# Density of states near the Fermi level and work function of films with (100) faces

Calculations with PBEsol in SIESTA supply the density of states near the Fermi level and work function of 9 films with (100) faces, which the following table sets side by side. A prior relaxation with PBE fixes the crystal structures used here.

| crystal | crystal structure | film | DOS within 0.2 eV of the Fermi level (states/eV per atom) | work function (eV) |
|---|---|---|---|---|
| ZrTiN(100) | Pmn2_1 | 6.4 Å | 1.0 | 2.591 |
| Ti4CN(100) | Cmmm | 10.6 Å | 0.9 | 3.106 |
| LaNi2SiSn(100) | I4mm | 6.4 Å | 0.8 | 3.418 |
| Hf4CN(100) | Cmmm | 15.2 Å | 0.6 | 3.152 |
| HfTiN2(100) | P4/nmm | 4.7 Å | 0.5 | 3.147 |
| Ti5C2N3(100) | C2/m | 17.5 Å | 0.4 | 3.853 |
| WMoN2(100) | Pnnm | 7.4 Å | 0.4 | 4.455 |
| Ta4Nb2SiC5(100) | – | 10 Å, Nb at the surface | 0.4 | 3.615 |
| Si2Ge2SnC(100) | Imm2 | 5.8 Å | 0.3 | 4.739 |

The largest work function belongs to Si2Ge2SnC(100) (4.739 eV) and the smallest to ZrTiN(100) (2.591 eV). The table shows an opposing tendency: a larger work function usually goes with a lower density of states near the Fermi level. With a work function of 3.418 eV, LaNi2SiSn(100) outranks HfTiN2(100) at 3.147 eV. Its density of states near the Fermi level, however, comes out higher: 0.8 states/eV per atom for LaNi2SiSn(100) against 0.5 states/eV per atom for HfTiN2(100). With a work function of 3.106 eV against 3.152 eV, Ti4CN(100) and Hf4CN(100) look alike, yet their densities of states near the Fermi level differ clearly: 0.9 states/eV per atom for Ti4CN(100), 0.6 states/eV per atom for Hf4CN(100).